Computed values of work function, density of states near the Fermi level and surface energy for films that contain germanium

Calculations with PBE in VASP 6.6.1 gave the work function, density of states near the Fermi level and surface energy of 8 films that contain germanium, which are collected in this table.

| crystal | crystal structure | film | work function (eV) | DOS within 0.2 eV of the Fermi level (states/eV per atom) | surface energy (J/m²) |
|---|---|---|---|---|---|
| ZrTiGe2(11-20) | P-6m2 | 4.0 Å | 4.1 | 1.0 | 1.7 |
| ZrGe(100) | Pnma | 3.5 Å | 3.2 | 0.9 | 1.9 |
| MoGe2(110) | I4/mmm | 7.1 Å | 4.3 | 0.8 | 1.6 |
| MnGe(001) | P2_13 | 9.5 Å | 4.3 | 0.7 | 1.3 |
| CoAuGe2(100) | Pmn2_1 | 5.5 Å | 4.5 | 0.6 | 0.9 |
| WGe(001) | P2_13 | 10.0 Å | 4.3 | 0.5 | 1.7 |
| WMoSi2Ge2(100) | C2/m | 16.2 Å | 4.5 | 0.5 | 1.8 |
| Pd2SiGe(100) | Pmn2_1 | 6.9 Å | 4.5 | 0.4 | 1.1 |

In most cases, a larger work function went with a lower density of states near the Fermi level. One counterexample was CoAuGe2(100), whose work function of 4.5 eV was larger than that of WGe(001), at 4.3 eV. Its density of states near the Fermi level, 0.6 states/eV per atom, was nevertheless higher than the 0.5 states/eV per atom found for WGe(001). The calculated density of states near the Fermi level was highest for ZrTiGe2(11-20) (1.0 states/eV per atom) and lowest for Pd2SiGe(100) (0.4 states/eV per atom).